The following table holds band gap and formation energy of 10 crystals of space group Pnma that contain sulfur, as computed with PBEsol in VASP. The mean atomic mass follows from the formula of each crystal and is no output of the calculations.

```
crystal  band gap (eV)  formation energy (eV/atom)  mean atomic mass (u)
WS2              0.000                       -0.35                  82.7
CaZrS3           0.424                       -1.80                  45.5
ZnBiS            0.000                       -0.22                 102.1
TaAgS3           0.406                       -0.67                  77.0
ZnSbS            0.000                       -0.25                  73.1
BiSbS3           1.023                       -0.35                  85.4
Na2S             2.150                       -1.04                  26.0
CaHfS3           0.477                       -1.82                  62.9
AgAsS            0.000                       -0.06                  71.6
ZnAsS            0.000                       -0.27                  57.5
```

- For the 3 entries that contain zinc, the mean band gap comes to 0.000 eV. The other entries give 0.640 eV.
- The formation energy and the band gap tend to move in opposite directions: a higher formation energy usually comes with a smaller band gap.
- Not every pair follows the pattern. For BiSbS3 and CaZrS3, the formation energies are -0.35 eV/atom and -1.80 eV/atom, so BiSbS3 has the higher formation energy, yet the band gaps are 1.023 eV and 0.424 eV, and the band gap of BiSbS3 is the larger one.
- One more counterexample comes from Na2S and CaHfS3. For formation energy, we get -1.04 eV/atom for Na2S and -1.82 eV/atom for CaHfS3. For band gap, we get 2.150 eV for Na2S and 0.477 eV for CaHfS3. So Na2S has the higher formation energy but the larger band gap.